**Surface energy, work function and density of states near the Fermi level in films that contain platinum**

This entry lists 8 films that contain platinum together with their surface energy, work function and density of states near the Fermi level, which I obtained from PBE calculations in CP2K.

```
crystal       crystal structure    film  surface energy (J/m²)  work function (eV)  DOS within 0.2 eV of the Fermi level (states/eV per atom)
Pt4Ru(110)               I4/mmm   7.8 Å                    2.1                5.52                                                       1.40
Pt2Mo(001)                 Immm  12.5 Å                    2.4                5.44                                                       0.88
NiPtSi(110)        half-Heusler   7.8 Å                    1.5                5.04                                                       0.55
PdPtGe2(100)             Pmn2_1   9.1 Å                    1.2                4.74                                                       0.52
VNiPt(010)                 Imm2   9.1 Å                    2.8                4.57                                                       1.30
Fe3Pt(111)           Cu3Au type   8.6 Å                    2.0                4.46                                                       1.21
Pt2Si3(0001)           P6_3/mmc   6.1 Å                    1.2                4.29                                                       0.33
ZrPtSi2(100)             Pmn2_1  12.3 Å                    1.2                4.20                                                       0.34
```

The highest density of states near the Fermi level here belongs to Pt4Ru(110), at 1.40 states/eV per atom. At the other end is Pt2Si3(0001), with 0.33 states/eV per atom. Crystals with a higher surface energy mostly have a higher density of states near the Fermi level as well, though not without exceptions. Pt2Mo(001) does not fit this: its surface energy is higher than that of Pt4Ru(110) (2.4 J/m² against 2.1 J/m²), yet its density of states near the Fermi level is lower (0.88 states/eV per atom against 1.40 states/eV per atom).